Crystals that contain indium: densities of states near the Fermi level

Using PBE in GPAW, we calculated the densities of states near the Fermi level of 11 crystals that contain indium, and the results are listed below. The structures used here had been relaxed beforehand with a different method, PBEsol. The mean atomic mass is not a calculated result. It follows directly from the formula.

| crystal | mean atomic mass (u) | DOS within 0.2 eV of the Fermi level (states/eV per atom) |
|---|---|---|
| HfIn (Pnma) | 147 | 0.60 |
| In2Ni2SnSb (P-4m2) | 98 | 0.43 |
| InCuAgPd (P3m1) | 98 | 0.37 |
| InTlBi2 (P4/mmm) | 184 | 0.51 |
| Ga2InBi3 (P-3m1) | 147 | 0.50 |
| InAgBi (Imm2) | 144 | 0.42 |
| Ga2In2Sb3As (Pm) | 101 | 0.07 |
| InNiCuSn (Pmm2) | 89 | 0.34 |
| InAg (Imma) | 111 | 0.32 |
| InBSbN (Pmm2) | 65 | 0.25 |
| Li4InAgPb2 (R-3m) | 83 | 0.32 |

There is a general tendency for the mean atomic mass to be higher in crystals whose density of states near the Fermi level is higher. Counterexample: InNiCuSn, density of states near the Fermi level 0.34 states/eV per atom, mean atomic mass 89 u, against Ga2In2Sb3As, density of states near the Fermi level 0.07 states/eV per atom, mean atomic mass 101 u. The density of states near the Fermi level is higher for InNiCuSn, the mean atomic mass lower.

In2Ni2SnSb and InAg are another exception: In2Ni2SnSb has the higher density of states near the Fermi level (0.43 states/eV per atom against 0.32 states/eV per atom), yet its mean atomic mass is lower (98 u against 111 u). On average, the density of states near the Fermi level is 0.25 states/eV per atom for the 3 crystals that contain antimony, and 0.42 states/eV per atom for the others. Of all entries, HfIn has the highest density of states near the Fermi level at 0.60 states/eV per atom, and Ga2In2Sb3As has the lowest density of states near the Fermi level at 0.07 states/eV per atom.